**Computed lattice parameter c and maximum zone-centre phonon frequency without LO shift of crystals of space group Imm2**

For 7 crystals of space group Imm2, the table gives the lattice parameter c and maximum zone-centre phonon frequency without LO shift. These values come from calculations with PBE+D3(BJ), carried out in VASP.

| crystal | c (Å) | max. phonon at Γ, no LO shift (cm⁻¹) |
|---|---|---|
| LiSe2ClO2 | 5.8210 | 841.4 |
| AlB3As4 | 6.2638 | 890.0 |
| LiS2ClO2 | 5.5915 | 904.3 |
| AlB3P4 | 5.9774 | 1016.2 |
| GaB3P2N2 | 5.0913 | 1205.0 |
| B4AsPN2 | 5.1613 | 1338.0 |
| B4PN3 | 4.7260 | 1530.5 |

No crystal in the table exceeds B4PN3 in maximum zone-centre phonon frequency without LO shift, which reaches 1530.5 cm⁻¹ there, and none falls below LiSe2ClO2, at 841.4 cm⁻¹. There is an inverse tendency here: a larger lattice parameter c usually comes with a lower maximum zone-centre phonon frequency without LO shift. One exception is AlB3As4 compared with LiSe2ClO2. Although the lattice parameter c of AlB3As4 is larger, at 6.2638 Å against 5.8210 Å, its maximum zone-centre phonon frequency without LO shift of 890.0 cm⁻¹ is higher than the 841.4 cm⁻¹ of LiSe2ClO2. The 3 crystals that contain nitrogen have a mean maximum zone-centre phonon frequency without LO shift of 1357.8 cm⁻¹, the others one of 913.0 cm⁻¹.